Volume per atom, transverse speed of sound and Young's modulus of crystals of space group P3m1

Using MACE 0.3.16 with MACE-MPA-0, I calculated the volume per atom, transverse speed of sound and Young's modulus of 15 crystals of space group P3m1, as listed below. The mean atomic mass was derived from the formula rather than from the runs.

| crystal | volume per atom (Å³) | transverse speed of sound (km/s) | mean atomic mass (u) | Young's modulus (GPa) |
|---|---|---|---|---|
| Ca2CdHgS4 | 29.228 | 1.41 | 65 | 20.7 |
| MgZn5TeS5 | 22.055 | 2.21 | 53 | 52.8 |
| TaNb3Cr8 | 14.077 | 2.79 | 73 | 181.8 |
| TiCrC | 11.201 | 3.92 | 37 | 222.4 |
| ZrSiC2 | 13.430 | 2.53 | 36 | 79.8 |
| AlGa5BiAs5 | 25.039 | 2.19 | 80 | 66.4 |
| Al3GaIn4P8 | 23.581 | 3.10 | 54 | 94.1 |
| MgZnCd2S4 | 23.936 | 2.16 | 55 | 48.3 |
| Zn2SeO | 17.696 | 1.75 | 56 | 45.4 |
| Zn5CdO6 | 13.099 | 2.43 | 45 | 91.9 |
| CoNiRu2 | 12.634 | 3.43 | 80 | 314.4 |
| TiNb2GeC4 | 13.135 | 2.43 | 44 | 92.8 |
| NbVC | 12.587 | 3.16 | 52 | 186.2 |
| NbCrMo | 15.139 | 2.66 | 80 | 172.2 |
| NiPdSi | 13.493 | 2.25 | 64 | 110.1 |

TiCrC had the highest transverse speed of sound in the table (3.92 km/s), and Ca2CdHgS4 had the lowest transverse speed of sound (1.41 km/s). Crystals with a higher Young's modulus mostly had a higher transverse speed of sound as well. This did not hold for NiPdSi compared with ZrSiC2. With a higher Young's modulus of 110.1 GPa against 79.8 GPa, NiPdSi still had a lower transverse speed of sound, 2.25 km/s against 2.53 km/s. I found a further exception in NbCrMo compared with Al3GaIn4P8. The Young's modulus of NbCrMo was higher (172.2 GPa vs. 94.1 GPa), but the transverse speed of sound of NbCrMo was lower (2.66 km/s vs. 3.10 km/s). The 3 crystals that contain sulfur had a mean transverse speed of sound of 1.93 km/s, against 2.72 km/s for the rest.